**Results for crystals that contain cadmium: band gaps**

The table below lists the band gaps of 9 crystals that contain cadmium, calculated with LDA in VASP. Structural relaxation was done beforehand, with r2SCAN. The mean atomic mass is determined by the formula and does not depend on the calculations.

```
crystal            structure  band gap (eV)  mean atomic mass (u)
K3MgCd2F9              P-3m1           3.92                  35.8
CdSnO3                  Pnma           0.86                  55.8
CsCdCl3     cubic perovskite           1.47                  70.3
MgCdPb2P4                I-4           0.00                  84.4
Cd2PbS3                P-3m1           0.40                  88.0
CsCdBr3             P6_3/mmc           2.65                  97.0
ZrCdCu2Te4              Aem2           0.00                 105.1
MgCdPb2As4               I-4           0.00                 106.4
CdCu2SnTe4             I-42m           0.00                 108.6
```

For the 3 crystals that contain lead, the mean band gap comes to 0.13 eV. For all other crystals it is 1.48 eV. The mean atomic mass and the band gap broadly move in opposite directions. A crystal with a higher mean atomic mass will usually have a smaller band gap, though not always. CsCdBr3 and CdSnO3 go against this tendency. The mean atomic mass is higher for CsCdBr3 (97.0 u) than for CdSnO3 (55.8 u), whereas the band gap of CsCdBr3, 2.65 eV, is larger than that of CdSnO3, 0.86 eV.